Calculations with rSCAN in VASP were carried out for 12 crystals that contain aluminium. The table gives the resulting minimum direct gaps. Structural relaxation was carried out separately, with PBE, before the present calculations. The mean atomic mass listed in the table is not a calculated result. It follows directly from the chemical formula.

| crystal | structure | minimum direct gap (eV) | mean atomic mass (u) |
|---|---|---|---|
| Al6Sb2As3P | P3m1 | 0.8 | 55.10 |
| SrAl2SnO6 | P-3m1 | 1.5 | 35.63 |
| Sc3Al2InN6 | P4mm | 0.9 | 32.31 |
| CaZrAl2O6 | R32 | 4.1 | 28.13 |
| Al2Ga3Sb3P2 | R3m | 0.3 | 69.04 |
| YAlO3 | R32 | 4.9 | 32.78 |
| Al3PN2 | Cmc2_1 | 3.1 | 23.32 |
| Al2In3BN6 | Cm | 1.4 | 41.11 |
| AlGa4As4P | Cm | 1.2 | 63.65 |
| Sc2Al2BN5 | R3m | 2.5 | 22.47 |
| ScAlO3 | P3m1 | 3.9 | 23.99 |
| AlGa2As3 | P3m1 | 0.9 | 65.20 |

There is a general tendency for the minimum direct gap to be smaller in crystals whose mean atomic mass is higher. The tendency does not hold for YAlO3 and Sc2Al2BN5. Although the mean atomic mass of YAlO3 is higher (32.78 u, compared with 22.47 u), its minimum direct gap of 4.9 eV is larger than the 2.5 eV of Sc2Al2BN5. Averaged over the 4 crystals that contain oxygen, the minimum direct gap is 3.6 eV. For the others the average is 1.4 eV.

These results do not indicate whether every crystal listed can be prepared, and some are purely hypothetical.